### Crystals that contain carbon: density of states near the Fermi level and mean nearest-neighbour distance

This brief covers 11 crystals that contain carbon. For each, it gives density of states near the Fermi level and mean nearest-neighbour distance. The values come from PBEsol calculations run in VASP.

<table>
<tr><th>crystal</th><th>structure</th><th>DOS within 0.2 eV of the Fermi level (states/eV per atom)</th><th>mean nearest-neighbour distance (Å)</th></tr>
<tr><td>Sc3NiC4</td><td>Immm</td><td>0.281</td><td>1.8636</td></tr>
<tr><td>Si3C</td><td>Cmcm</td><td>0.203</td><td>1.9204</td></tr>
<tr><td>Hf2Ti3CN4</td><td>I4mm</td><td>0.360</td><td>2.1110</td></tr>
<tr><td>Ta2V2WC5</td><td>R-3m</td><td>0.501</td><td>2.1409</td></tr>
<tr><td>TiTaWC3</td><td>Imm2</td><td>0.345</td><td>2.1628</td></tr>
<tr><td>Ta2NbWC4</td><td>R3m</td><td>0.348</td><td>2.2004</td></tr>
<tr><td>Ta2NbMoC4</td><td>Cmm2</td><td>0.684</td><td>2.2190</td></tr>
<tr><td>Hf3TiC4</td><td>Pmmm</td><td>0.145</td><td>2.2485</td></tr>
<tr><td>Ir2CS</td><td>P6_3/mmc</td><td>0.531</td><td>2.2601</td></tr>
<tr><td>Hf2CN</td><td>P4/mmm</td><td>0.216</td><td>2.2739</td></tr>
<tr><td>Zr2Hf2C3N</td><td>R-3m</td><td>0.151</td><td>2.2786</td></tr>
</table>

In this set, the mean nearest-neighbour distance does not follow the density of states near the Fermi level in any clear way. Split the table by whether the crystals contain tantalum. The 4 that do average 0.470 states/eV per atom in density of states near the Fermi level. The rest average 0.270 states/eV per atom.